For 12 crystals of space group P-6m2, we collect here the mean nearest-neighbour distance, Fermi velocity and Drude plasma energy as obtained from r2SCAN calculations carried out in the unnamed code.

```
crystal  mean nearest-neighbour distance (Å)  mean Fermi velocity (×10⁵ m/s)  Drude plasma energy (eV)
AlCu2Ag                               2.4529                            9.54                     8.225
IrRu3                                 2.6393                            6.26                     8.046
Cu3Pt                                 2.5462                            8.75                     7.503
Cu2AgSb                               2.5522                            8.57                     7.418
Pt3Ir                                 2.7433                            3.17                     6.774
Ir3Mo                                 2.7033                            4.90                     6.756
TaRuGe                                2.5942                            6.20                     5.808
AgPd2Sn                               2.6987                            7.14                     5.805
VRuN2                                 2.0620                            3.26                     5.073
TaNbGe2                               2.5484                            3.89                     4.515
WMoC2                                 2.1961                            5.53                     3.667
ZrWC2                                 2.2205                            3.06                     3.408
```

The highest Drude plasma energy in the table belongs to AlCu2Ag (8.225 eV), and the lowest to ZrWC2 (3.408 eV). In most cases, a crystal with a higher Fermi velocity than another also has a higher Drude plasma energy. Among the departures from this tendency is WMoC2. Its Fermi velocity of 5.53 ×10⁵ m/s exceeds the 3.17 ×10⁵ m/s of Pt3Ir, whereas its Drude plasma energy (3.667 eV) is lower than the 6.774 eV found for Pt3Ir. Another exception is found in Cu2AgSb and IrRu3. Here Cu2AgSb has the higher Fermi velocity, 8.57 ×10⁵ m/s against 6.26 ×10⁵ m/s for IrRu3, while its Drude plasma energy of 7.418 eV is lower than that of IrRu3, which is 8.046 eV. Averaged over the 3 crystals that contain copper, the Drude plasma energy is 7.715 eV, while the remaining crystals average 5.539 eV. Although the Fermi velocity of IrRu3 (6.26 ×10⁵ m/s) is close to that of TaRuGe (6.20 ×10⁵ m/s), the Drude plasma energy is quite different: 8.046 eV for IrRu3 against 5.808 eV for TaRuGe.